The table lists the bulk modulus, Debye temperature, volume per atom and longitudinal speed of sound of 14 crystals of four elements, calculated with MACE-MPA-0 in MACE.

<table>
<tr><th>crystal</th><th>structure</th><th>bulk modulus (GPa)</th><th>elastic Debye temperature (K)</th><th>volume per atom (Å³)</th><th>longitudinal speed of sound (km/s)</th></tr>
<tr><td>NbSiCN</td><td>P4/mmm</td><td>242</td><td>562.99</td><td>10.7</td><td>7.8</td></tr>
<tr><td>AlIn2BSb4</td><td>P-4m2</td><td>50</td><td>201.91</td><td>29.7</td><td>3.7</td></tr>
<tr><td>ZrHfTi4N6</td><td>C2</td><td>251</td><td>647.91</td><td>10.5</td><td>7.7</td></tr>
<tr><td>ZnBeSi2As4</td><td>I-42m</td><td>76</td><td>354.95</td><td>20.8</td><td>5.4</td></tr>
<tr><td>Mn6Hg2CN</td><td>P4/mmm</td><td>119</td><td>387.57</td><td>12.9</td><td>4.7</td></tr>
<tr><td>Sr2NbSnO6</td><td>P4/mmm</td><td>130</td><td>486.97</td><td>13.8</td><td>6.3</td></tr>
<tr><td>Ti2AlNiCu12</td><td>Fmm2</td><td>138</td><td>355.05</td><td>12.6</td><td>5.1</td></tr>
<tr><td>TaNb2CN2</td><td>P-6m2</td><td>327</td><td>506.12</td><td>11.1</td><td>6.9</td></tr>
<tr><td>Hf3Ru3BiAs2</td><td>P3</td><td>173</td><td>281.38</td><td>17.6</td><td>4.5</td></tr>
<tr><td>CrIn2TeO8</td><td>Cmmm</td><td>151</td><td>474.05</td><td>12.2</td><td>6.3</td></tr>
<tr><td>TiTa2CN2</td><td>Pm</td><td>244</td><td>427.02</td><td>11.4</td><td>5.8</td></tr>
<tr><td>NaLaTi2O6</td><td>Fm-3m</td><td>190</td><td>661.66</td><td>11.9</td><td>8.1</td></tr>
<tr><td>Al6As3PN2</td><td>P31m</td><td>95</td><td>406.89</td><td>17.6</td><td>6.4</td></tr>
<tr><td>Y6ScGaN8</td><td>P2/m</td><td>150</td><td>531.39</td><td>13.8</td><td>6.8</td></tr>
</table>

On the whole, the bulk modulus is lower where the volume per atom is larger, although the tendency is not strict. An exception is seen for Hf3Ru3BiAs2 and Mn6Hg2CN: Hf3Ru3BiAs2 has the larger volume per atom of the two (17.6 Å³ against 12.9 Å³), yet its bulk modulus is higher (173 GPa against 119 GPa). A mean volume per atom of 20.0 Å³ is obtained for the 3 crystals that contain aluminium, compared with 13.3 Å³ for the rest.